Films with (110) faces that contain phosphorus, with ionisation energy and minimum direct gap

Below are 8 films with (110) faces that contain phosphorus, each with its ionisation energy and minimum direct gap as calculated with PBEsol in GPAW.

```
crystal,crystal structure,film,ionisation energy (eV),minimum direct gap (eV)
ZnSnSbP(110),–,"9 Å, P at the surface",4.910,0.47
BPC2(110),–,"11 Å, B at the surface",5.057,0.40
In2AsP(110),I-42d,8.4 Å,5.075,1.06
InP(110),zinc blende,12.5 Å,5.198,1.07
CdGeP2(110),I-42d,6.1 Å,5.449,0.56
AlInP2(110),I-42d,6.0 Å,5.544,0.70
AlP(110),zinc blende,15.5 Å,5.618,1.58
MgGeP2(110),I-42d,4.1 Å,5.644,1.42
```

Crystals with a larger minimum direct gap mostly have a higher ionisation energy too. Compare In2AsP(110) and CdGeP2(110). The minimum direct gap of In2AsP(110) is larger, 1.06 eV against 0.56 eV, but its ionisation energy is lower: 5.075 eV against 5.449 eV. The minimum direct gap ranges from 0.40 eV for BPC2(110) up to 1.58 eV for AlP(110).